Electron affinity, ionisation energy and minimum direct gap, calculated for films with (100) faces

Calculated with PBEsol+D3(BJ) in SIESTA, the electron affinity, ionisation energy and minimum direct gap of 9 films with (100) faces are listed here. The crystal structures were relaxed beforehand with PBEsol.

| crystal | crystal structure | film | electron affinity (eV) | ionisation energy (eV) | minimum direct gap (eV) |
|---|---|---|---|---|---|
| SnO2(100) | I4/m | 16.0 Å | 6.323 | 7.09 | 1.167 |
| Ga2O3(100) | C2/m | 11.9 Å | 4.927 | 7.06 | 2.139 |
| MgGeO3(100) | Pnma | 7.7 Å | 4.490 | 6.43 | 1.978 |
| Ag2GeS3(100) | Cmc2_1 | 17.5 Å | 4.615 | 5.61 | 1.012 |
| GaInP2(100) | Pmn2_1 | 8.0 Å | 3.956 | 5.26 | 1.369 |
| GaIn2P3(100) | I-4m2 | 8.1 Å | 3.936 | 5.08 | 1.430 |
| Ga3As2P(100) | Pmn2_1 | 7.9 Å | 3.962 | 5.02 | 1.280 |
| AgAuTe(100) | Cmcm | 8.8 Å | 4.149 | 4.79 | 0.646 |
| KCuS2(100) | Cmcm | 5.4 Å | 3.585 | 4.34 | 0.906 |

SnO2(100) has the highest ionisation energy in the table, 7.09 eV. The lowest belongs to KCuS2(100), with 4.34 eV. Electron affinity and ionisation energy tend to rise together in this table. The tendency fails for AgAuTe(100) and GaInP2(100): electron affinity 4.149 eV against 3.956 eV, ionisation energy 4.79 eV against 5.26 eV. The crystal with the larger electron affinity, AgAuTe(100), has the lower ionisation energy. Split by whether they contain oxygen, the crystals give mean ionisation energies of 6.86 eV for the 3 that do and 5.02 eV for the others.